The following table reports calculated values of the density and mean nearest-neighbour distance for 9 crystals of space group C222_1, obtained at the MACE-MPA-0 level in MACE 0.3.16. Only the mean atomic mass is independent of the calculations, being determined by the formula alone.

| crystal | density (g/cm³) | mean atomic mass (u) | mean nearest-neighbour distance (Å) |
|---|---|---|---|
| AlGaBAs3 | 4.57 | 55.38 | 2.2578 |
| AlGaBP3 | 3.18 | 33.41 | 2.1418 |
| SrMnO3 | 5.15 | 38.11 | 2.0360 |
| AlGaBSb3 | 5.11 | 78.80 | 2.4506 |
| AlGaBN3 | 4.54 | 24.92 | 1.7135 |
| La3TaO7 | 6.92 | 64.52 | 2.1719 |
| Cd2HgTe3 | 6.07 | 134.70 | 2.8792 |
| AlGa2P3 | 3.44 | 43.23 | 2.3817 |
| Li2CdSiO4 | 3.70 | 27.30 | 1.8075 |

The mean nearest-neighbour distance spans the range from 1.7135 Å for AlGaBN3 to 2.8792 Å for Cd2HgTe3. The data suggest that the mean atomic mass is generally higher in crystals whose mean nearest-neighbour distance is larger. One departure from the trend concerns AlGa2P3 and La3TaO7. Although the mean nearest-neighbour distance of AlGa2P3 is larger, at 2.3817 Å compared with 2.1719 Å, its mean atomic mass is lower, 43.23 u against 64.52 u.